## Computed values: distance to the site's neighbours and density of states near the Fermi level of gallium-doped crystals

The table covers 11 gallium-doped crystals. Its columns give the distance to the site's neighbours and density of states near the Fermi level. Every value comes from a calculation with PBEsol in VASP 6.6.1.

```
crystal      crystal structure                      defect  mean distance to neighbours (Å)  DOS within 0.4 eV of the Fermi level (states/eV per atom)
InSnO4                   I-4m2  Ga-doped, cell of 30 atoms                           1.9772                                                       1.09
TiAl                    P4/mmm  Ga-doped, cell of 32 atoms                           2.8062                                                       0.89
Ti3Co3Si2Ge                P-6  Ga-doped, cell of 27 atoms                           2.5113                                                       0.75
TiTaAl2                 P4/mmm  Ga-doped, cell of 32 atoms                           2.8231                                                       0.61
Ti2Al9W                 P4/mmm  Ga-doped, cell of 24 atoms                           2.7995                                                       0.59
BaPtSb                   P-6m2  Ga-doped, cell of 24 atoms                           2.4667                                                       0.58
Al3NiPtRh                 P4mm  Ga-doped, cell of 24 atoms                           2.7895                                                       0.38
Hf2SnC                P6_3/mmc  Ga-doped, cell of 32 atoms                           3.1481                                                       0.33
WSiC2                     P3m1  Ga-doped, cell of 32 atoms                           1.9969                                                       0.32
CaSi2                     R-3m  Ga-doped, cell of 48 atoms                           2.4689                                                       0.21
BeGeAs2                    R3m  Ga-doped, cell of 28 atoms                           2.4439                                                       0.13
```

In distance to the site's neighbours, Ga-doped Hf2SnC leads the table with 3.1481 Å. Ga-doped InSnO4 comes last with 1.9772 Å. No clear trend links the distance to the site's neighbours to the density of states near the Fermi level in these crystals. Averaged over the 4 crystals that contain aluminium, the distance to the site's neighbours is 2.8046 Å. Averaged over the others, it is 2.4304 Å.